For 8 point defects in crystals that contain sulfur, the maximum gap near the Fermi level and distance to the site's neighbours were calculated with r2SCAN+D3(BJ), using the unnamed plane-wave code. The results are collected in the table that follows.

```
crystal  crystal structure                                                                  defect  max. gap near the Fermi level (eV)  mean distance to neighbours (Å)
CdS               wurtzite                                              Ca-doped, cell of 36 atoms                               1.797                           2.6710
SiS2             CdI2 type                                                                3.12% Se                               1.633                           2.4205
GeS2              P4_2/nmc                                              Zn-doped, cell of 24 atoms                               1.470                           2.2869
HfS2             CdI2 type                                              Se-doped, cell of 27 atoms                               1.354                           2.6634
WS2                    R3m                                                                12.5% Sb                               1.000                           2.7463
AlCuSeS                 Cm  Br-doped, −2.25% biaxial strain in the (11-20) plane, cell of 36 atoms                               0.875                           2.8579
Mo2SBr2               Cmcm                                              Te-doped, cell of 30 atoms                               0.830                           2.7717
CuInS2               I-42d                                              Bi-doped, cell of 32 atoms                               0.373                           2.7839
```

Where the maximum gap near the Fermi level is larger, the distance to the site's neighbours is generally smaller. The trend fails for Ca-doped CdS against Zn-doped GeS2: Ca-doped CdS leads in maximum gap near the Fermi level (1.797 eV against 1.470 eV), but its distance to the site's neighbours is larger (2.6710 Å against 2.2869 Å). Among these crystals, Ca-doped CdS has the largest maximum gap near the Fermi level, at 1.797 eV, and Bi-doped CuInS2 the smallest, at 0.373 eV.